### Calculated surface energy and mean nearest-neighbour distance of films that contain phosphorus

The table lists the surface energy and mean nearest-neighbour distance of 14 films that contain phosphorus, calculated with PET-MAD-S 1.6 in UPET.

| crystal | crystal structure | film | surface energy (J/m²) | mean nearest-neighbour distance (Å) |
|---|---|---|---|---|
| InBP2(11-20) | P3m1 | 3.7 Å | 0.204 | 2.0321 |
| Zn2PI(11-20) | R3m | 4.0 Å | 0.291 | 2.3455 |
| AlIn2Sb2P(11-20) | P3m1 | 8.7 Å | 0.377 | 2.5977 |
| Na3P(0001) | P6_3/mmc | 8.8 Å | 0.377 | 2.8891 |
| Ga2InSb2P(11-20) | P3m1 | 4.3 Å | 0.381 | 2.4989 |
| Mg3P2(111) | Pn-3m | 13.9 Å | 0.500 | 2.5471 |
| Ga5Sb2As2P(100) | Imm2 | 4.2 Å | 0.513 | 2.4202 |
| Al2B2PN3(010) | Cm | 6.7 Å | 1.139 | 1.5883 |
| AlB2PN2(100) | Imm2 | 7.7 Å | 1.671 | 1.5427 |
| GaRu2P(100) | P2_1 | 4.8 Å | 1.726 | 2.3455 |
| Nb2AsP(010) | Pc | 4.8 Å | 1.809 | 2.5091 |
| BP(110) | zinc blende | 11.3 Å | 2.137 | 1.9350 |
| TaNbP2(010) | Pc | 9.4 Å | 2.288 | 2.4726 |
| MoP(11-20) | WC type | 6.4 Å | 2.502 | 2.4013 |

For these crystals, mean nearest-neighbour distance and surface energy vary largely independently of one another. For the 3 crystals that contain indium, the surface energy averages 0.321 J/m². The remaining crystals average 1.359 J/m².